# Point defects in crystals that contain barium compared by defect formation energy and maximum shift of a host atom

Here we compare 7 point defects in crystals that contain barium. For each one the table gives the defect formation energy and maximum shift of a host atom. The values come from MACE-MPA-0+D3(BJ) calculations in MACE.

```json
[
  {"crystal": "BaSrTi2O6", "crystal structure": "R3m", "defect": "Sr interstitial, cell of 31 atoms", "defect formation energy (eV)": 4.5, "max. shift of a host atom (Å)": 1.1},
  {"crystal": "Ba2TiO4", "crystal structure": "I4/mmm", "defect": "Ba interstitial, cell of 36 atoms", "defect formation energy (eV)": 4.2, "max. shift of a host atom (Å)": 0.5},
  {"crystal": "BaSe", "crystal structure": "rock salt", "defect": "O interstitial, cell of 33 atoms", "defect formation energy (eV)": -1.1, "max. shift of a host atom (Å)": 0.4},
  {"crystal": "Ba3Si6N4O9", "crystal structure": "P3", "defect": "N vacancy (site 1 of 2), cell of 43 atoms", "defect formation energy (eV)": 4.7, "max. shift of a host atom (Å)": 0.2},
  {"crystal": "Ba6SiGeO10", "crystal structure": "I-42m", "defect": "O vacancy (next to 1 Si), cell of 35 atoms", "defect formation energy (eV)": 6.1, "max. shift of a host atom (Å)": 0.1},
  {"crystal": "Ba2NbGaO6", "crystal structure": "P4/mmm", "defect": "Ba vacancy, cell of 29 atoms", "defect formation energy (eV)": 8.3, "max. shift of a host atom (Å)": 0.1},
  {"crystal": "Ba2TaAlO6", "crystal structure": "Fm-3m", "defect": "Ba vacancy, cell of 39 atoms", "defect formation energy (eV)": 8.0, "max. shift of a host atom (Å)": 0.1}
]
```

The Ba vacancy in Ba2NbGaO6 has the highest defect formation energy in the table, at 8.3 eV. The O interstitial in BaSe has the lowest, at -1.1 eV. Crystals with a higher defect formation energy mostly have a smaller maximum shift of a host atom. The O interstitial in BaSe has a defect formation energy of -1.1 eV and a maximum shift of a host atom of 0.4 Å. The Sr interstitial in BaSrTi2O6 has a higher defect formation energy, 4.5 eV. Its maximum shift of a host atom, 1.1 Å, is nonetheless larger. This pair goes against the trend. We treat the defects as neutral. The energies refer to atoms exchanged with the pure elements.